### Computed formation energy and estimated Vickers hardness across crystals of space group P-43m

For each of 16 crystals of space group P-43m, the table gives the formation energy and estimated Vickers hardness as calculated with r2SCAN in the unnamed plane-wave code.

| crystal | formation energy (eV/atom) | estimated Vickers hardness (GPa) |
|---|---|---|
| In4Sb3P | -0.2414 | 3.56 |
| Ge5C3 | 0.5709 | 16.38 |
| Si3Ge5 | 0.0113 | 9.30 |
| GaIn3N4 | -0.1922 | 9.88 |
| Ga3InN4 | -0.4602 | 13.90 |
| In4AsP3 | -0.3757 | 4.97 |
| AlIn3N4 | -0.4286 | 10.37 |
| GaIn3As4 | -0.3921 | 4.85 |
| GeSn4C3 | 0.7592 | 9.53 |
| Si4GeSn3 | 0.1411 | 6.92 |
| Ga3InAs4 | -0.4205 | 6.21 |
| In4P3N | -0.1981 | 5.40 |
| In4As3P | -0.3854 | 4.55 |
| Si3Ge4Sn | 0.0590 | 8.20 |
| Ge7C | 0.3050 | 9.15 |
| Si7Ge | 0.0039 | 10.17 |

The estimated Vickers hardness does not follow the formation energy in any clear way here. Crystals that contain carbon (3 in the table) average 0.5450 eV/atom in formation energy, and the rest -0.2215 eV/atom. Of all the entries, GeSn4C3 has the highest formation energy, at 0.7592 eV/atom. The lowest formation energy, -0.4602 eV/atom, is found for Ga3InN4.